# Table of degree of spin polarisation near the Fermi level and volume per atom for crystals of space group P6_3/mmc

The degree of spin polarisation near the Fermi level and volume per atom were calculated for 9 crystals of space group P6_3/mmc. The method is PBEsol. The program is VASP.

```json
[
  {"crystal": "LiTi2", "degree of spin polarisation (%)": 3.89, "volume per atom (Å³)": 15.748},
  {"crystal": "GaRu2", "degree of spin polarisation (%)": 4.70, "volume per atom (Å³)": 13.716},
  {"crystal": "AlNi3", "degree of spin polarisation (%)": 39.78, "volume per atom (Å³)": 10.914},
  {"crystal": "CuMoN2", "degree of spin polarisation (%)": 45.17, "volume per atom (Å³)": 9.529},
  {"crystal": "NdCdAu", "degree of spin polarisation (%)": 71.07, "volume per atom (Å³)": 22.547},
  {"crystal": "EuPdSb", "degree of spin polarisation (%)": 76.17, "volume per atom (Å³)": 23.974},
  {"crystal": "EuAuSb", "degree of spin polarisation (%)": 96.04, "volume per atom (Å³)": 25.209},
  {"crystal": "EuAgSb", "degree of spin polarisation (%)": 97.22, "volume per atom (Å³)": 25.127},
  {"crystal": "EuCuSb", "degree of spin polarisation (%)": 97.30, "volume per atom (Å³)": 23.119}
]
```

The degree of spin polarisation near the Fermi level ranges from 3.89 % for LiTi2 to 97.30 % for EuCuSb. The degree of spin polarisation near the Fermi level and the volume per atom tend to rise together. A higher degree of spin polarisation near the Fermi level mostly goes with a larger volume per atom.

CuMoN2 is an exception. Its degree of spin polarisation near the Fermi level is higher than that of LiTi2 (45.17 % against 3.89 %). But its volume per atom is smaller: 9.529 Å³ against 15.748 Å³. Compare also EuCuSb with EuAuSb. EuCuSb has the higher degree of spin polarisation near the Fermi level of the two (97.30 % and 96.04 %). Even so, the volume per atom of EuCuSb is smaller: 23.119 Å³, against 25.209 Å³ for EuAuSb. Mean degree of spin polarisation near the Fermi level of the 4 crystals that contain antimony: 91.68 %. Mean degree of spin polarisation near the Fermi level of the others: 32.92 %. Consider EuCuSb 97.30 %, EuAgSb 97.22 %, EuAuSb 96.04 %. One element goes down a group from each crystal to the next. The degree of spin polarisation near the Fermi level falls every time.